Table: surface energy and mean nearest-neighbour distance of films that contain oxygen

I've put the surface energy and mean nearest-neighbour distance of 10 films that contain oxygen into the table below. The figures come from PET-OMAD-S calculations run in UPET.

\begin{tabular}{lrrrr}
\hline
crystal & crystal structure & film & surface energy (J/m²) & mean nearest-neighbour distance (Å) \\
\hline
TiIrO4(010) & Cmmm & 13.0 Å & 0.88 & 1.934 \\
MgZnO2(010) & Cmmm & 7.9 Å & 3.26 & 1.903 \\
TiWO5(100) & Pmn2\_1 & 9.5 Å & 0.78 & 1.793 \\
CuBiSeO(100) & P4/nmm & 7.9 Å & 0.53 & 2.266 \\
Al2O3(001) & C2/m & 22.0 Å & 1.67 & 1.779 \\
CdSO4(100) & Pmn2\_1 & 13.0 Å & 0.39 & 1.610 \\
ZrTiO4(110) & C2/m & 7.4 Å & 0.73 & 1.865 \\
ZnBeO2(110) & I-42d & 4.6 Å & 1.29 & 1.642 \\
SiGeO4(010) & Pc & 15.3 Å & 1.69 & 1.645 \\
Ga2O3(0001) & R-3c & 9.0 Å & 1.08 & 1.879 \\
\hline
\end{tabular}

The mean nearest-neighbour distance ranges from 1.610 Å for CdSO4(100) up to 2.266 Å for CuBiSeO(100). The mean nearest-neighbour distance and the surface energy seem to vary quite independently of each other in these crystals. The mean nearest-neighbour distance hardly differs between MgZnO2(010) (1.903 Å) and Ga2O3(0001) (1.879 Å), whereas the surface energy does: 3.26 J/m² for MgZnO2(010), 1.08 J/m² for Ga2O3(0001).